This table gives the density of states near the Fermi level and change in volume per atom of 14 point defects in crystals that contain lanthanum. The figures were calculated, using PBE within VASP 6.6.1.

```
crystal    crystal structure                                               defect  DOS within 0.4 eV of the Fermi level (states/eV per atom)  change in volume (%)
LaB12                  Fm-3m                                              2.08% N                                                      0.102                  -0.9
La2H5               I4_1/amd                                                10% F                                                      0.181                   0.7
LaNdH6                  R-3m                           Ba-doped, cell of 32 atoms                                                      0.229                   4.1
LaAu2Si2              I4/mmm                           Li-doped, cell of 25 atoms                                                      0.284                  -0.7
LaIrSi3                 I4mm                                             16.7% Al                                                      0.328                   1.8
LaInPtSi2               Pmm2                                               25% Ge                                                      0.370                   2.0
LaPd2As2              I4/mmm                           Au-doped, cell of 25 atoms                                                      0.385                   1.1
LaSb2As3                Amm2  8.33% Sn, +1.5% biaxial strain in the (10-10) plane                                                      0.426                   0.9
LaPt2SiGe             P4/nmm                                             12.5% Ir                                                      0.519                  -0.8
La3Sn7                  Cmmm                                             14.3% In                                                      0.570                  -0.1
LaPd2Si2              I4/mmm      25% Al, +1.5% biaxial strain in the (001) plane                                                      0.606                   1.3
LaZn2            cubic Laves                                             6.25% Al                                                      0.620                   0.1
LaRuSi                P4/nmm                           Ge-doped, cell of 24 atoms                                                      0.701                   0.5
LaNi5                 P6/mmm                                                25% Y                                                      1.113                  -1.3
```

Knowing the change in volume per atom of a crystal here tells us little about its density of states near the Fermi level. Of the crystals listed, Ba-doped LaNdH6 has the largest change in volume per atom (4.1 %) and LaNi5 with 25% Y the smallest (-1.3 %).